## Computed band gap, layer spacing, electron affinity and energy above the bulk in sheets that contain sulfur

Here are the band gap, layer spacing, electron affinity and energy above the bulk I got for 12 sheets that contain sulfur. All values were calculated in the unnamed plane-wave code with r2SCAN+D3(BJ)-ATM.

```
crystal	form	band gap (eV)	layer spacing (Å)	electron affinity (eV)	energy above the bulk (J/m²)
CaBiS2F	2 layers	0.822	13.77	4.2	0.510
BiSbS3	3 layers	0.913	9.29	5.1	0.215
MoSeS	3 layers	1.216	6.48	4.1	0.312
ZrHfS4	3 layers	1.453	5.91	5.3	0.272
ZrS3	2 layers	1.487	8.97	4.8	0.296
WS2	2 layers	1.504	6.28	4.0	0.330
V2Pd3S8	2 layers	1.516	6.57	5.4	0.409
W2SeS3	2 layers	1.564	6.50	4.1	0.337
ZrHfSn2S8	2 layers	1.610	5.99	5.3	0.247
SnS2	5 layers	1.879	6.01	5.2	0.236
GaS	4 layers	2.109	7.81	3.9	0.218
Li3AlGa2S6	2 layers	2.824	5.16	4.3	0.247
```

The smallest electron affinity belonged to GaS (3.9 eV) and the largest electron affinity to V2Pd3S8 (5.4 eV). There was no clear trend between the layer spacing and the electron affinity in this set.